The maximum gap near the Fermi level and change in volume per atom of point defects in crystals that contain potassium

Using the unnamed code and the r2SCAN method, we computed the maximum gap near the Fermi level and change in volume per atom for 14 point defects in crystals that contain potassium, and the table gathers them in one place.

```json
[
  {"crystal": "K4ZnP2", "crystal structure": "R-3m", "defect": "Sr-doped, cell of 28 atoms", "max. gap near the Fermi level (eV)": 1.27, "change in volume (%)": -1.1},
  {"crystal": "K2Ag2SiGeO6", "crystal structure": "C2", "defect": "Hg-doped, cell of 36 atoms", "max. gap near the Fermi level (eV)": 1.32, "change in volume (%)": 1.8},
  {"crystal": "KClO3", "crystal structure": "P2_1/m", "defect": "Se-doped, cell of 40 atoms", "max. gap near the Fermi level (eV)": 4.59, "change in volume (%)": 1.1},
  {"crystal": "KPd2O3", "crystal structure": "R-3m", "defect": "Sr-doped, cell of 48 atoms", "max. gap near the Fermi level (eV)": 0.23, "change in volume (%)": -0.6},
  {"crystal": "K2MgZnF6", "crystal structure": "Fm-3m", "defect": "14.3% Tl", "max. gap near the Fermi level (eV)": 3.26, "change in volume (%)": 3.8},
  {"crystal": "K2PdCl4", "crystal structure": "P4/mmm", "defect": "Sr-doped, cell of 28 atoms", "max. gap near the Fermi level (eV)": 2.02, "change in volume (%)": -2.3},
  {"crystal": "K2PdBr4", "crystal structure": "P4/mmm", "defect": "Cl-doped, cell of 28 atoms", "max. gap near the Fermi level (eV)": 1.99, "change in volume (%)": -0.9},
  {"crystal": "K2PtC2", "crystal structure": "P-3m1", "defect": "N-doped, cell of 30 atoms", "max. gap near the Fermi level (eV)": 0.86, "change in volume (%)": 0.2},
  {"crystal": "K2PtCl4", "crystal structure": "P4/mmm", "defect": "Pd-doped, cell of 28 atoms", "max. gap near the Fermi level (eV)": 1.69, "change in volume (%)": 0.0},
  {"crystal": "K3I2Cl", "crystal structure": "P-3m1", "defect": "Te-doped, cell of 24 atoms", "max. gap near the Fermi level (eV)": 3.28, "change in volume (%)": 0.1},
  {"crystal": "KCaCO3F", "crystal structure": "P-6m2", "defect": "Na-doped, cell of 28 atoms", "max. gap near the Fermi level (eV)": 5.00, "change in volume (%)": -2.4},
  {"crystal": "KFeSe2", "crystal structure": "C2/c", "defect": "Ni-doped, cell of 32 atoms", "max. gap near the Fermi level (eV)": 0.62, "change in volume (%)": -0.7},
  {"crystal": "KPH2O4", "crystal structure": "Fdd2", "defect": "Ge-doped, cell of 32 atoms", "max. gap near the Fermi level (eV)": 4.83, "change in volume (%)": 4.2},
  {"crystal": "KMgP", "crystal structure": "Cmme", "defect": "Ca-doped, −4.5% biaxial strain in the (110) plane, cell of 24 atoms", "max. gap near the Fermi level (eV)": 2.10, "change in volume (%)": -0.5}
]
```

No crystal here exceeds Na-doped KCaCO3F in maximum gap near the Fermi level, which reaches 5.00 eV, and none falls below Sr-doped KPd2O3, at 0.23 eV. In this table, the change in volume per atom and the maximum gap near the Fermi level show no clear relation to each other.